### Results for crystals of four elements: formation energy and mean nearest-neighbour distance

Below are calculated values for 10 crystals of four elements. The table gives the formation energy and mean nearest-neighbour distance, computed with PBE+D3(BJ) in VASP.

| crystal | formation energy (eV/atom) | mean nearest-neighbour distance (Å) |
|---|---|---|
| In4Bi2Te8Se (Cm) | -0.25 | 2.92 |
| BiSb6AsSe12 (Pm) | -0.27 | 2.79 |
| Cd2Hg2Te3S (Pm) | -0.24 | 2.69 |
| Sb8Te5SeS6 (Pm) | -0.22 | 2.67 |
| Hf3TeSe2S3 (C2/m) | -1.41 | 2.62 |
| Al2In2Te3Se3 (Pm) | -0.44 | 2.60 |
| ZrNbW2Se8 (P3m1) | -0.74 | 2.59 |
| TaWMo2Se8 (P-6m2) | -0.67 | 2.55 |
| VSnSe2S2 (P3m1) | -0.54 | 2.52 |
| NbMo3SeS7 (P3m1) | -0.99 | 2.43 |

The formation energy ranges from -1.41 eV/atom for Hf3TeSe2S3 to -0.22 eV/atom for Sb8Te5SeS6. In general, a higher formation energy goes with a larger mean nearest-neighbour distance. VSnSe2S2 and Hf3TeSe2S3 go against this. VSnSe2S2 has a higher formation energy (-0.54 eV/atom against -1.41 eV/atom), yet its mean nearest-neighbour distance is smaller (2.52 Å against 2.62 Å). Likewise, Sb8Te5SeS6 and In4Bi2Te8Se run against the tendency. For Sb8Te5SeS6, the formation energy is -0.22 eV/atom and the mean nearest-neighbour distance is 2.67 Å. For In4Bi2Te8Se, the values are -0.25 eV/atom and 2.92 Å. So Sb8Te5SeS6 has the higher formation energy but the smaller mean nearest-neighbour distance.